Computed band gap, effective hole mass and volume per atom of crystals that contain sulfur

All values in this table were calculated with PBEsol, using VASP. It covers the band gap, effective hole mass and volume per atom of 9 crystals that contain sulfur.

```
crystal        structure  band gap (eV)  hole mass (mₑ)  volume per atom (Å³)
Mg2Cd2TeS3          P3m1            0.3            0.28                25.852
Sr2SO               R-3m            2.2            0.60                21.410
MgZn3Te2SeS           Pm            1.0            0.31                25.199
Cs2Y2Hg2Se3S3         Cm            1.6            0.46                29.429
ZnHgS2            Pmc2_1            0.5            0.21                22.130
MgCu2SiSe2S2        Fmm2            1.2            0.47                19.845
La8TeSe2SO8         C2/m            2.1            0.81                20.356
Al2S3                 R3            1.9            1.37                20.915
ZnGaCuS3              Cm            0.6            0.39                18.637
```

Sr2SO came out with the largest band gap, 2.2 eV. At the other end, Mg2Cd2TeS3 gave 0.3 eV. Crystals with a larger band gap generally had a larger effective hole mass as well. Sr2SO and Al2S3 went against this trend. Sr2SO had the larger band gap of the two (2.2 eV against 1.9 eV), yet its effective hole mass was smaller: 0.60 mₑ against 1.37 mₑ. The mean band gap was 0.7 eV among the 3 crystals that contain zinc and 1.6 eV among the rest.